Crystals with the rock-salt structure and their calculated band gaps

The following values of band gaps were obtained from TPSS calculations in VASP 6.6.1 for 8 crystals with the rock-salt structure. Before these calculations, the structures were relaxed with PBEsol. The mean atomic mass is not a result of the calculations, but follows directly from the formula.

```
crystal  mean atomic mass (u)  band gap (eV)
PbS                     119.6          0.315
SiSn                     73.4          0.000
PbTe                    167.4          0.750
SiC                      20.0          0.000
InN                      64.4          0.000
NbN                      53.5          0.000
LiCl                     21.2          6.719
RbH                      43.2          3.385
```

No clear connection between the mean atomic mass and the band gap can be seen among these crystals.